Band gap and volume per atom for a set of crystals of space group P2_1/m

The following values of the band gap and volume per atom refer to 8 crystals of space group P2_1/m and were obtained from r2SCAN calculations performed with VASP.

```
crystal      band gap (eV)  volume per atom (Å³)
YHO2                  4.73                11.027
YGa2N3                1.53                13.031
Ba2GeTe2Se2           1.18                34.699
In6Se7                0.18                26.409
MnWB4                 0.00                 8.810
NbMo3                 0.00                16.573
Cu2PdSn               0.00                14.773
Ge3C                  0.00                17.514
```

Within this table, the volume per atom and the band gap show no clear relation to each other.